The table below lists the calculated shear modulus, elastic constant C33 and volume per atom of 13 crystals that contain oxygen. All values were obtained with PBEsol in VASP 6.6.1.

```
crystal	structure	shear modulus (GPa)	C33 (GPa)	volume per atom (Å³)
CdHgO2	R-3m	12.48	276	16.5
Mg2ZnCdO4	P-4m2	34.15	139	12.8
K2Na2I2O	I4/mmm	7.03	44	30.4
NaTlO2	R-3m	42.30	116	13.5
Zn3CdO4	P-4m2	30.39	158	12.8
Mg2Ga3InO8	R-3m	72.32	310	11.0
Sr2ZrHfO6	P4/mmm	99.96	359	13.9
NbVCO	P3m1	129.67	548	9.9
TeO2	P4_32_12	30.68	123	14.4
TaGaO4	I4_1/amd	84.67	511	11.0
Cs2HgS2O6	R-3m	9.00	34	17.8
MgZrAl2O6	P4/mmm	121.89	381	9.5
GaAuO2	P6_3/mmc	58.55	459	12.0
```

The volume per atom and the shear modulus largely run against each other, so a larger volume per atom mostly comes with a lower shear modulus. Compare Sr2ZrHfO6 with GaAuO2. The volume per atom is larger for Sr2ZrHfO6 (13.9 Å³ against 12.0 Å³), but the shear modulus of Sr2ZrHfO6 is higher (99.96 GPa against 58.55 GPa). The highest shear modulus in the table belongs to NbVCO (129.67 GPa), and the lowest belongs to K2Na2I2O (7.03 GPa).